# Barium vacancies: calculated defect formation energy, maximum shift of a host atom and outward shift of the neighbours

Here we gather the calculated defect formation energy, maximum shift of a host atom and outward shift of the neighbours of 16 barium vacancies. Every value was obtained with r2SCAN using VASP.

\begin{tabular}{lrrrrr}
\hline
crystal & crystal structure & defect & defect formation energy (eV) & max. shift of a host atom (Å) & mean outward shift of neighbours (Å) \\
\hline
Ba3Sc2HfO9 & P-3m1 & Ba vacancy (site 1 of 2), cell of 29 atoms & 10.34 & 0.12 & 0.05 \\
Ba2ZnWO6 & Fm-3m & Ba vacancy, cell of 39 atoms & 10.02 & 0.08 & 0.06 \\
BaTiO3 & Amm2 & Ba vacancy, cell of 29 atoms & 9.96 & 0.10 & 0.04 \\
Ba2ZrTiO6 & Fm-3m & Ba vacancy, cell of 39 atoms & 9.67 & 0.07 & 0.07 \\
BaZrO3 & cubic perovskite & Ba vacancy, cell of 39 atoms & 9.51 & 0.12 & 0.12 \\
Ba2ScTaO6 & P4/mmm & Ba vacancy, cell of 29 atoms & 9.11 & 0.15 & 0.07 \\
Ba3CaRu2O9 & P6\_3/mmc & Ba vacancy (site 1 of 2), cell of 29 atoms & 8.20 & 0.20 & 0.03 \\
BaAgAs & P6\_3/mmc & Ba vacancy, cell of 23 atoms & 4.42 & 0.12 & -0.03 \\
BaMoO3 & cubic perovskite & Ba vacancy, cell of 34 atoms & 3.89 & 0.05 & 0.02 \\
BaPtSi3 & I4mm & Ba vacancy, cell of 24 atoms & 3.56 & 0.32 & -0.14 \\
BaAu2 & P6/mmm & Ba vacancy, cell of 35 atoms & 3.45 & 0.08 & 0.01 \\
Ba3HfNb2O9 & P4/mmm & Ba vacancy (site 2 of 2), cell of 29 atoms & 3.37 & 0.08 & 0.03 \\
BaNiRuAs2 & I-4m2 & Ba vacancy, cell of 24 atoms & 2.28 & 0.21 & 0.01 \\
Ba3Ca & P6\_3/mmc & Ba vacancy, cell of 23 atoms & 1.13 & 0.27 & -0.04 \\
Ba3N & P6\_3/mcm & Ba vacancy, cell of 23 atoms & 0.90 & 0.36 & 0.36 \\
BaHg & CsCl type & Ba vacancy, cell of 31 atoms & 0.69 & 0.18 & 0.15 \\
\hline
\end{tabular}

Knowing the outward shift of the neighbours of a crystal in this table tells us little about its defect formation energy, since the two are not related in any evident way. The two ends of the table in outward shift of the neighbours are the Ba vacancy in Ba3N, with 0.36 Å, and the Ba vacancy in BaPtSi3, with −0.14 Å, the former having the largest outward shift of the neighbours and the latter the smallest outward shift of the neighbours. These are neutral defects, and their energies are stated for the exchange of atoms with the pure elements.